Table of crystals of space group Cm that contain oxygen with density, formation energy and mean nearest-neighbour distance

We calculate density, formation energy and mean nearest-neighbour distance for 14 crystals of space group Cm that contain oxygen with r2SCAN, running VASP, and list the results below. We take the mean atomic mass from the formula, not from the calculations.

| crystal | mean atomic mass (u) | density (g/cm³) | formation energy (eV/atom) | mean nearest-neighbour distance (Å) |
|---|---|---|---|---|
| LaLu5ScAlO12 | 63.88 | 8.0 | -3.73 | 2.04 |
| MgGeO3 | 28.99 | 4.5 | -2.16 | 1.83 |
| LaSc5Al2O12 | 30.48 | 4.3 | -3.65 | 1.92 |
| GaBiO3 | 65.34 | 8.3 | -1.70 | 1.96 |
| Nb2SnPb3O9 | 71.34 | 7.8 | -2.06 | 2.05 |
| Hf5SN5O | 84.21 | 10.8 | -2.11 | 2.19 |
| ZnCdO2 | 52.45 | 6.2 | -1.38 | 2.03 |
| CrW3O12 | 49.72 | 6.0 | -2.06 | 1.76 |
| Mg3Zn2CdO6 | 34.34 | 4.6 | -2.20 | 1.98 |
| Mg4ZnCdO6 | 30.92 | 4.1 | -2.40 | 1.98 |
| Ga2Cd3SnO8 | 51.67 | 6.7 | -1.52 | 2.03 |
| Ta3BiN4O4 | 72.65 | 8.5 | -1.51 | 1.97 |
| TiVO4 | 27.13 | 3.9 | -3.00 | 1.82 |
| MgZn4CdO6 | 41.19 | 5.5 | -1.76 | 1.98 |

- Hf5SN5O has the highest density in the table, at 10.8 g/cm³, and TiVO4 the lowest, at 3.9 g/cm³.
- The table shows the density mostly following the mean atomic mass: higher mean atomic mass, higher density.
- Compare Mg4ZnCdO6 with MgGeO3: the mean atomic mass of Mg4ZnCdO6 is higher (30.92 u against 28.99 u), and still its density is lower, at 4.1 g/cm³ against 4.5 g/cm³.
- Mg4ZnCdO6 is the less dense of the two although its atoms are heavier. They take up more room, 12.5 Å³ per atom against 10.7 Å³ for MgGeO3, and since density is the mean atomic mass over the volume per atom, that accounts for it.
- Among these crystals, 4 contain magnesium. Their density averages 4.7 g/cm³, while the rest average 7.0 g/cm³.